Calculated values of density of states near the Fermi level and change in volume per atom for 13 point defects in crystals that contain aluminium follow. Method: HSE06. Program: unnamed code.

\begin{tabular}{lrrrr}
\hline
crystal & crystal structure & defect & DOS within 0.4 eV of the Fermi level (states/eV per atom) & change in volume (\%) \\
\hline
AlCuPt2 & P4/mmm & Ni-doped, cell of 32 atoms & 0.202 & -0.297 \\
MnAl12 & Im-3 & Ga-doped, cell of 26 atoms & 0.235 & 0.005 \\
Al2WMo5 & P-4m2 & Mn-doped, cell of 32 atoms & 0.388 & -1.110 \\
TaAl3 & I4/mmm & 11.1\% Zr & 0.152 & 1.134 \\
TiAl3 & Cu3Au type & Ge-doped, cell of 32 atoms & 0.450 & -0.031 \\
AlNi & CsCl type & Hf-doped, cell of 32 atoms & 0.379 & 4.615 \\
Ba3Al3Ga2 & P6\_3/mmc & Cu-doped, cell of 32 atoms & 0.350 & -0.274 \\
Al3Rh2Ru & P4/mmm & Zn-doped, cell of 24 atoms & 0.215 & 0.136 \\
AlCu & C2/m & Ni-doped, cell of 30 atoms & 0.166 & -0.693 \\
Ti2AlN & P6\_3/mmc & F-doped, cell of 32 atoms & 0.340 & 0.664 \\
Nb2AlC & P6\_3/mmc & 12.5\% Cd & 0.311 & 1.144 \\
TiAlCu2 & Heusler & Nb-doped, cell of 32 atoms & 0.347 & 0.456 \\
Sc2AlSi2 & P4/mbm & Cd-doped, cell of 30 atoms & 0.267 & 1.164 \\
\hline
\end{tabular}

In this set, the change in volume per atom is no guide to the density of states near the Fermi level. Range of the density of states near the Fermi level: from 0.152 states/eV per atom for TaAl3 with 11.1% Zr to 0.450 states/eV per atom for Ge-doped TiAl3.

Similar change in volume per atom, different density of states near the Fermi level: TaAl3 with 11.1% Zr with 1.134 % and 0.152 states/eV per atom, Nb2AlC with 12.5% Cd with 1.144 % and 0.311 states/eV per atom. The 3 crystals that contain titanium have a mean density of states near the Fermi level of 0.379 states/eV per atom, the others one of 0.267 states/eV per atom.